# Computed mean nearest-neighbour distance and surface energy in a set of films that contain chromium

This table holds calculated mean nearest-neighbour distance and surface energy for 8 films that contain chromium. The method was MACE-MPA-0, and the program MACE.

| crystal | crystal structure | film | mean nearest-neighbour distance (Å) | surface energy (J/m²) |
|---|---|---|---|---|
| CrFeSi2(001) | P2_1 | 4.5 Å | 2.297 | 1.9 |
| CrSi2(0001) | P6_222 | 6.4 Å | 2.447 | 1.7 |
| NaCrSe2(11-20) | R-3m | 3.8 Å | 2.548 | 0.4 |
| Nb2Cr2CN(010) | P2_1/m | 9.1 Å | 2.009 | 2.6 |
| ZrCrN2(110) | P4/mmm | 8.8 Å | 2.125 | 1.1 |
| CrAgTe2(11-20) | R3m | 4.1 Å | 2.679 | 0.2 |
| MnCrB8(100) | C2/m | 10.8 Å | 1.766 | 3.6 |
| CrB4(110) | Immm | 4.9 Å | 1.761 | 2.2 |

The surface energy ranges from 0.2 J/m² for CrAgTe2(11-20) to 3.6 J/m² for MnCrB8(100). As a tendency, the crystals whose mean nearest-neighbour distance is larger show a lower surface energy. One departure from this concerns CrFeSi2(001) and ZrCrN2(110). Although the mean nearest-neighbour distance of CrFeSi2(001) is larger, at 2.297 Å against 2.125 Å, its surface energy is higher, at 1.9 J/m² against 1.1 J/m². A nearly equal mean nearest-neighbour distance (1.766 Å for MnCrB8(100), 1.761 Å for CrB4(110)) does not bring an equal surface energy here: the values are 3.6 J/m² and 2.2 J/m².